The maximum atomic spin moment, density, degree of spin polarisation near the Fermi level and volume per atom of 11 crystals that contain cobalt were obtained from vdW-DF-cx calculations performed with VASP and are collected in the table.

```
crystal	max. spin moment of an atom (μB)	density (g/cm³)	degree of spin polarisation (%)	volume per atom (Å³)
MnCo (Cmmm)	1.753	8.8	5.54	10.8
FeCo (Cmmm)	2.515	8.7	64.65	10.9
Co3Ni3CuPt (P-4m2)	1.731	11.3	67.51	11.2
MnCo3Ni3Pt (P-4m2)	2.642	11.1	20.94	11.2
Co3Ni3PtW (P-4m2)	0.897	13.2	41.59	11.5
FeCoNiPd (Pmmm)	2.840	9.8	57.84	11.8
Co2WSi (Heusler)	0.340	11.5	42.32	11.9
FeCoNiPt (Pmmm)	2.838	12.8	38.07	12.0
CoNiPtRu (Pmmm)	1.275	13.8	11.72	12.4
TiCo (CsCl type)	0.677	7.0	8.54	12.7
V2CoNi2Si4 (P3m1)	0.573	5.4	49.05	13.3
```

The volume per atom and the degree of spin polarisation near the Fermi level appear to be unrelated within this set. The highest degree of spin polarisation near the Fermi level in the table is found for Co3Ni3CuPt (67.51 %), and the lowest for MnCo (5.54 %). Although MnCo and FeCo have almost equal volumes per atom (10.8 Å³ and 10.9 Å³), a clear difference in the degree of spin polarisation near the Fermi level is found, with 5.54 % against 64.65 %. The mean degree of spin polarisation near the Fermi level is 53.52 % for the 3 crystals that contain iron and 30.90 % for those that do not.